We calculated transverse speed of sound and shear modulus for 16 crystals that contain oxygen. The method was MACE-MPA-0+D3(BJ). The program was MACE. The results are listed below.

```
crystal               transverse speed of sound (km/s)  shear modulus (GPa)
TiSi2SnO8 (C2)                                   1.704                 7.88
Zn2Ag4Si2S5O3 (P1)                               1.783                15.60
MgZn4Cd3O8 (P3m1)                                2.161                26.66
MgZn3CdO5 (R3m)                                  2.551                34.62
SrCa2O3 (Immm)                                   3.138                37.28
Hf3TiO8 (P-43m)                                  2.022                37.57
YScSiGeO7 (P1)                                   3.599                53.00
Ba2BiSbO6 (Fm-3m)                                2.853                58.82
Li2NbBiO6 (R-3)                                  3.428                69.18
LuAl2GaO6 (Cm)                                   3.465                70.24
SrLi2TaNbO7 (I4mm)                               3.604                72.68
MgSiP2O8 (Amm2)                                  4.709                72.73
SrLi2TaNbO7 (P4/mmm)                             3.612                73.04
KNaNbBiO6 (F-43m)                                3.734                76.78
Ba3Ti2SnO9 (Amm2)                                3.570                80.22
SrTi2PbO6 (Fm-3m)                                3.936               102.74
```

The transverse speeds of sound mostly follow the shear moduli. A crystal with a higher shear modulus usually has a higher transverse speed of sound. Ba3Ti2SnO9 and MgSiP2O8 are one exception to this. The shear modulus of Ba3Ti2SnO9 is higher (80.22 GPa against 72.73 GPa). Its transverse speed of sound is lower (3.570 km/s against 4.709 km/s). The transverse speed of sound ranges from 1.704 km/s for TiSi2SnO8 to 4.709 km/s for MgSiP2O8.

Not every crystal listed here is known to be synthesizable. Some are hypothetical.